For 9 crystals of space group Pmma, the table gives the transverse speed of sound and volume per atom that MACE-MPA-0 calculations in MACE yield.

```
crystal    transverse speed of sound (km/s)  volume per atom (Å³)
VCrB4                                   6.2                  7.68
SrCaGe2O6                               4.6                 11.16
VWB4                                    4.5                  8.32
NbMoN2                                  4.3                 10.50
Ca2SO                                   3.3                 18.59
MnFe3                                   3.2                 11.40
Y2MnCo2Ni                               2.2                 15.82
TiCu                                    2.2                 14.41
AgAu3Sn4                                1.1                 23.91
```

Crystals with a larger volume per atom mostly have a lower transverse speed of sound. The tendency does not hold for Ca2SO and TiCu. Although Ca2SO has a larger volume per atom (18.59 Å³ against 14.41 Å³), its transverse speed of sound is higher than that of TiCu (3.3 km/s against 2.2 km/s).